Using the unnamed code with r2SCAN+D4, the maximum zone-centre phonon frequency without LO shift and lattice parameter a were calculated for 6 crystals of space group P-3m1 that contain oxygen, and the results are collected in the table below.

```
crystal  max. phonon at Γ, no LO shift (cm⁻¹)  a (Å)
Mg2ZnO3                                 640.0  2.983
Ca2MgO3                                 574.5  3.249
Ca2ZnO3                                 538.2  3.276
Ca2CdO3                                 509.7  3.376
Sb2O3                                   465.6  3.799
La2O3                                   444.7  3.929
```

Among these crystals, the lattice parameter a is largest for La2O3 (3.929 Å) and smallest for Mg2ZnO3 (2.983 Å). If the crystals are ranked by lattice parameter a, the order is the exact opposite of their ranking by maximum zone-centre phonon frequency without LO shift.